**Crystals of space group P-6 that contain nitrogen and their calculated effective electron mass and formation energy**

For 7 crystals of space group P-6 that contain nitrogen, the effective electron mass and formation energy given here were obtained from PBEsol calculations carried out with Quantum ESPRESSO 7.5. The mean atomic mass is fixed by the formula of each crystal and is therefore not a calculated quantity.

```
crystal,electron mass (mₑ),formation energy (eV/atom),mean atomic mass (u)
Si3Ge3N8,0.4,-0.727,30
Hf3Si3N8,0.4,-1.286,52
Hf3Ge3N8,0.3,-0.826,62
Ge3Sn3N8,0.2,0.048,49
BaSrH3NO6,2.7,-1.656,28
Ti3Si3N8,1.2,-1.275,24
Zr3Si3N8,0.5,-1.216,34
```

The effective electron mass is largest for BaSrH3NO6, at 2.7 mₑ, and smallest for Ge3Sn3N8, at 0.2 mₑ. In general, a larger effective electron mass goes along with a lower formation energy in this set. Zr3Si3N8 and Hf3Si3N8 go against this: Zr3Si3N8 has the larger effective electron mass of the two (0.5 mₑ against 0.4 mₑ), yet its formation energy is higher (−1.216 eV/atom against −1.286 eV/atom). The effective electron mass decreases step by step along the series Ti3Si3N8 1.2 mₑ, Zr3Si3N8 0.5 mₑ, Hf3Si3N8 0.4 mₑ.